Films that contain oxygen: surface energy and ionisation energy

For 12 films that contain oxygen, the table gives the surface energy and ionisation energy calculated with r2SCAN in the unnamed plane-wave code.

\begin{tabular}{lrrrr}
\hline
crystal & crystal structure & film & surface energy (J/m²) & ionisation energy (eV) \\
\hline
Nb2Cu3O8(010) & P-1 & 14.4 Å & 2.369 & 3.41 \\
TiFeO3(0001) & R-3 & 9.2 Å & 0.744 & 4.06 \\
NaHO(010) & P2\_1/m & 8.4 Å & 0.519 & 4.47 \\
Cu2O(111) & Pn-3m & 12.2 Å & 0.982 & 4.75 \\
InAgO2(11-20) & R-3m & 9.8 Å & 1.036 & 5.21 \\
GdNbO4(101) & I4\_1/a & 14.2 Å & 1.185 & 5.68 \\
SrHfO3(001) & Pnma & 8.6 Å & 1.455 & 6.00 \\
Pb3O4(100) & Pbam & 10.2 Å & 0.320 & 6.32 \\
ZrO2(001) & Pnma & 9.7 Å & 0.857 & 6.39 \\
NaBiO3(11-20) & R-3 & 5.6 Å & 0.817 & 6.90 \\
HfO2(001) & Pbca & 5.1 Å & 1.776 & 7.61 \\
SnSiO4(100) & P-42\_1m & 9.1 Å & 1.074 & 7.72 \\
\hline
\end{tabular}

Of all entries, SnSiO4(100) has the highest ionisation energy, at 7.72 eV, and Nb2Cu3O8(010) the lowest, at 3.41 eV. In these data, ionisation energy and surface energy do not appear to be related in any clear way.